Calculation setup: r2SCAN, code unnamed. The table gives minimum direct gap and effective hole mass for 10 crystals of two elements.

```
crystal              minimum direct gap (eV)  hole mass (mₑ)
Cd3P2 (Ia-3)                            0.48            0.12
SiSn (R3m)                              0.68            0.12
CaSe2 (I4/mmm)                          0.93            0.62
Cu2S (P4_32_12)                         1.11            1.01
BeSe (NiAs type)                        3.00            0.39
Be2C (antifluorite)                     4.65            0.30
ThO2 (fluorite)                         4.99            1.23
Y2O3 (P-3m1)                            5.20            0.95
Li2O (antifluorite)                     6.20            1.39
CO2 (P2_1/c)                            7.08            1.73
```

Sorting by effective hole mass roughly sorts by minimum direct gap as well, with a larger effective hole mass usually meaning a larger minimum direct gap. CaSe2 and Be2C do not fit the tendency. The effective hole mass of CaSe2 is larger (0.62 mₑ against 0.30 mₑ), while its minimum direct gap is smaller (0.93 eV against 4.65 eV). The 4 crystals that contain oxygen have a mean effective hole mass of 1.32 mₑ, the rest a mean of 0.43 mₑ.